Calculated shear modulus, transverse speed of sound and Poisson's ratio for crystals that contain silver

Below you'll find shear modulus, transverse speed of sound and Poisson's ratio for 13 crystals that contain silver. These are calculated values. I used UPET with PET-MAD-S 1.6. Not all of these crystals may be possible to make. The calculations do not show that, and some exist only on paper.

```
crystal	structure	shear modulus (GPa)	transverse speed of sound (km/s)	Poisson's ratio
Ag3SbTe4	C2/m	12.07	1.286	0.37
LiAgCl2	P4/mmm	12.77	1.821	0.36
CuAgSn	I4/mmm	14.39	1.285	0.41
NaAgSe	P4/nmm	16.81	1.782	0.31
Ga2Ag9Sn	P-3m1	16.92	1.329	0.40
Mg2GaAgSe4	Pmn2_1	17.52	1.999	0.34
AlGaAg2Se4	I-4	17.86	1.840	0.35
ScAg3Bi2Se6	P-3m1	19.53	1.636	0.35
Zn2AlAgS4	I-42m	25.72	2.534	0.34
Mg4Ag3Au	Im-3m	31.13	2.075	0.31
Ca6Ag6SbAsP4	P-6	38.73	2.702	0.25
TiAl2Ag	P4/mmm	41.01	2.758	0.30
Al5AgWMo	P4/mmm	92.30	3.610	0.23
```

For Poisson's ratio, CuAgSn is at the top with 0.41. Al5AgWMo is at the bottom with 0.23. If you sort by Poisson's ratio, the transverse speed of sound mostly drops as you go. A higher Poisson's ratio tends to mean a lower transverse speed of sound. Mg2GaAgSe4 and NaAgSe go against this. Mg2GaAgSe4 has the higher Poisson's ratio of the two (0.34 against 0.31), but its transverse speed of sound is higher: 1.999 km/s against 1.782 km/s.